The 16 films that contain phosphorus in the table were treated with PET-OMAD-S in UPET, and their surface energy and mean nearest-neighbour distance are given as calculated.

| crystal | crystal structure | film | surface energy (J/m²) | mean nearest-neighbour distance (Å) |
|---|---|---|---|---|
| B2PN(11-20) | P3m1 | 8.6 Å | 0.2 | 1.6299 |
| In3SbAsP(010) | Cm | 8.7 Å | 0.5 | 2.5962 |
| Ga2SbP(11-20) | P3m1 | 6.2 Å | 0.5 | 2.4041 |
| Ga2In3As2P3(100) | Imm2 | 4.1 Å | 0.6 | 2.4278 |
| Ga5As3P2(11-20) | R3m | 4.0 Å | 0.6 | 2.3504 |
| GaInP2(100) | Pmn2_1 | 6.0 Å | 0.7 | 2.3767 |
| BaCuP(11-20) | P6_3/mmc | 6.3 Å | 0.8 | 2.5554 |
| HfP(001) | rock salt | 7.9 Å | 0.8 | 2.5142 |
| Al3GaAs3P(010) | Cm | 8.0 Å | 0.8 | 2.3917 |
| Al4SbAsP2(11-20) | R3m | 6.0 Å | 0.8 | 2.3948 |
| SnP(100) | I4mm | 5.7 Å | 0.8 | 2.5925 |
| CaZn2P2(11-20) | P-3m1 | 4.0 Å | 0.8 | 2.4272 |
| GaAlP2(11-20) | P3m1 | 5.8 Å | 0.9 | 2.3276 |
| AlGa2P3(100) | Imm2 | 5.8 Å | 1.0 | 2.3307 |
| NbP(110) | I4_1md | 8.2 Å | 2.4 | 2.4678 |
| TaNb2P3(010) | Cc | 7.0 Å | 2.5 | 2.4478 |

Ranked by surface energy, the crystals show no orderly sequence in mean nearest-neighbour distance.